# Point defects in crystals that contain sulfur: change in volume per atom and distance to the site's neighbours

For 14 point defects in crystals that contain sulfur we list here the change in volume per atom and distance to the site's neighbours, which were obtained from calculations with PET-MAD-S 1.6+D3(BJ), carried out in UPET 0.3.1.

| crystal | crystal structure | defect | change in volume (%) | mean distance to neighbours (Å) |
|---|---|---|---|---|
| HfS2 | CdI2 type | 16.7% N, +3% biaxial strain in the (0001) plane | −5.40 | 2.07 |
| HfSnSeS3 | P3m1 | As-doped, cell of 24 atoms | −1.33 | 2.65 |
| Mg2SO | P4/mmm | F-doped, +0.5% biaxial strain in the (001) plane, cell of 32 atoms | −1.23 | 2.33 |
| WMo3Se5S3 | P3m1 | 11.1% N | −0.81 | 2.03 |
| Ga4SeS3 | P3m1 | 25% Zn | −0.29 | 2.30 |
| MoSeS | R3m | P-doped, −3% biaxial strain in the (0001) plane, cell of 36 atoms | −0.16 | 2.41 |
| WSeS | P-6m2 | P-doped, cell of 24 atoms | −0.14 | 2.43 |
| ZrTiSe2S2 | P3m1 | Cl-doped, −3% biaxial strain in the (0001) plane, cell of 24 atoms | 0.11 | 2.62 |
| Mo4Se5S3 | P3m1 | P-doped, cell of 36 atoms | 0.14 | 2.43 |
| WS2 | P6_3/mmc | Cl-doped, +3% biaxial strain in the (0001) plane, cell of 24 atoms | 0.36 | 2.51 |
| In2S3 | R-3c | 12.5% Cd | 0.38 | 2.67 |
| HfSeS | P2/m | I-doped, cell of 24 atoms | 2.11 | 2.97 |
| Sn4SeS7 | Cm | Te-doped, cell of 24 atoms | 3.63 | 2.85 |
| WTeS | C2/m | 25% In | 7.58 | 2.48 |

Among these crystals the distance to the site's neighbours is largest for I-doped HfSeS, at 2.97 Å, and smallest for WMo3Se5S3 with 11.1% N, at 2.03 Å. A tendency can be seen between the two properties, in that a larger distance to the site's neighbours usually comes with a larger change in volume per atom. A departure from this tendency is seen for As-doped HfSnSeS3 and P-doped WSeS. Of the two, As-doped HfSnSeS3 has the larger distance to the site's neighbours, 2.65 Å compared with 2.43 Å, whereas its change in volume per atom, −1.33 %, is smaller than the −0.14 % of P-doped WSeS. A similar distance to the site's neighbours does not imply a similar change in volume per atom, as Cl-doped WS2 and WTeS with 25% In show: their distances to the site's neighbours of 2.51 Å and 2.48 Å nearly coincide, while their changes in volume per atom are 0.36 % and 7.58 %. A mean distance to the site's neighbours of 2.29 Å is found for the 3 crystals that contain molybdenum, and of 2.53 Å for the rest.